The table lists the mean nearest-neighbour distance and surface energy of 11 films with (100) faces, calculated at the PET-MAD-S 1.6+D3(BJ) level with UPET.

```json
[
  {"crystal": "YScN2(100)", "crystal structure": "P4/nmm", "film": "8.4 Å", "mean nearest-neighbour distance (Å)": 2.19, "surface energy (J/m²)": 2.836},
  {"crystal": "GaRu2P(100)", "crystal structure": "P2_1", "film": "9.4 Å", "mean nearest-neighbour distance (Å)": 2.32, "surface energy (J/m²)": 2.637},
  {"crystal": "Ru2SiGe(100)", "crystal structure": "P2_1", "film": "9.5 Å", "mean nearest-neighbour distance (Å)": 2.44, "surface energy (J/m²)": 2.410},
  {"crystal": "Al4RuOs(100)", "crystal structure": "C2/m", "film": "16.7 Å", "mean nearest-neighbour distance (Å)": 2.58, "surface energy (J/m²)": 2.144},
  {"crystal": "ScVSi2(100)", "crystal structure": "Pmn2_1", "film": "5.4 Å", "mean nearest-neighbour distance (Å)": 2.47, "surface energy (J/m²)": 2.070},
  {"crystal": "HfWO4(100)", "crystal structure": "P2_1", "film": "14.9 Å", "mean nearest-neighbour distance (Å)": 2.01, "surface energy (J/m²)": 1.651},
  {"crystal": "YSc2InN4(100)", "crystal structure": "I-4m2", "film": "11.6 Å", "mean nearest-neighbour distance (Å)": 2.23, "surface energy (J/m²)": 1.429},
  {"crystal": "Zn3SeS2(100)", "crystal structure": "Imm2", "film": "9.6 Å", "mean nearest-neighbour distance (Å)": 2.30, "surface energy (J/m²)": 0.658},
  {"crystal": "Ga2InSb3(100)", "crystal structure": "Imm2", "film": "8.8 Å", "mean nearest-neighbour distance (Å)": 2.67, "surface energy (J/m²)": 0.631},
  {"crystal": "VBS4(100)", "crystal structure": "I-4", "film": "12.6 Å", "mean nearest-neighbour distance (Å)": 1.94, "surface energy (J/m²)": 0.370},
  {"crystal": "In2TeS(100)", "crystal structure": "Pmn2_1", "film": "4.2 Å", "mean nearest-neighbour distance (Å)": 2.65, "surface energy (J/m²)": 0.282}
]
```

For the crystals listed, the mean nearest-neighbour distance shows no evident dependence on the surface energy.